For 8 films that contain bromine I calculated the ionisation energy, minimum direct gap and electron affinity with SCAN, using VASP 6.6.1, and collected the results below. Structures: relaxed earlier with PBE, then used as they were.

\begin{tabular}{lrrrrr}
\hline
crystal & crystal structure & film & ionisation energy (eV) & minimum direct gap (eV) & electron affinity (eV) \\
\hline
KBrO3(11-20) & R3m & 6.0 Å & 7.122 & 5.094 & 2.045 \\
RbKIBr(110) & P4/mmm & 14.1 Å & 6.055 & 4.601 & 1.454 \\
ZnCdBrN(11-20) & R3m & 6.9 Å & 5.433 & 0.746 & 4.688 \\
CsLiBr2(100) & P4/nmm & 15.7 Å & 6.263 & 4.938 & 1.351 \\
NaBr(110) & rock salt & 10.6 Å & 6.246 & 4.294 & 1.952 \\
BaBrCl(100) & P4/nmm & 7.4 Å & 7.430 & 5.303 & 2.164 \\
Mg2PBr(11-20) & R3m & 12.7 Å & 5.314 & 1.389 & 3.949 \\
CsKBr2(11-20) & R-3m & 7.5 Å & 5.510 & 4.228 & 1.281 \\
\hline
\end{tabular}

The minimum direct gap runs from 0.746 eV for ZnCdBrN(11-20) up to 5.303 eV for BaBrCl(100). On the whole, minimum direct gap goes up with ionisation energy: where the ionisation energy is higher, the minimum direct gap tends to be larger too. ZnCdBrN(11-20) and Mg2PBr(11-20) go against this. ZnCdBrN(11-20) has the higher ionisation energy of the two (5.433 eV against 5.314 eV), yet its minimum direct gap is smaller: 0.746 eV against 1.389 eV. ZnCdBrN(11-20) and CsKBr2(11-20) have nearly the same ionisation energy (5.433 eV and 5.510 eV) but clearly different values of minimum direct gap: 0.746 eV and 4.228 eV.